# Crystals of space group C2/m: volume per atom and density

The volume per atom and density given here for 14 crystals of space group C2/m are results of PBE calculations carried out with VASP 6.6.1. The mean atomic mass is not a calculated result but follows from the formula.

```
crystal   volume per atom (Å³)  mean atomic mass (u)  density (g/cm³)
BeH2                       7.9                   3.7              0.8
Be                         7.9                   9.0              1.9
Be2CdO3                    9.2                  29.7              5.4
Ti2C5                     10.1                  22.3              3.7
Nb2C3                     10.4                  44.4              7.1
SnH2                      12.5                  40.2              5.4
ZrAl3B3N                  13.1                  27.3              3.5
Al4B3Sb                   13.7                  32.8              4.0
TiO3                      14.0                  24.0              2.8
Cd3O4                     14.5                  57.3              6.6
Al2Cu                     15.7                  39.2              4.1
Si4Se3                    19.7                  49.9              4.2
Ho3N                      22.3                 127.2              9.5
TaCl3F                    28.2                  61.3              3.6
```

The highest density in the table is found for Ho3N (9.5 g/cm³), the lowest for BeH2 (0.8 g/cm³). Where the density is higher, the mean atomic mass is usually higher too. This does not hold for Be2CdO3 and TaCl3F. The density of Be2CdO3 is higher, 5.4 g/cm³ against 3.6 g/cm³, while its mean atomic mass is lower, 29.7 u against 61.3 u. Although the atoms of TaCl3F are heavier on average than those of Be2CdO3, its density is lower. The atoms of TaCl3F take up more room: 28.2 Å³ per atom, against 9.2 Å³. A mean density of 2.7 g/cm³ is found for the 3 crystals that contain beryllium, compared with 5.0 g/cm³ for the rest.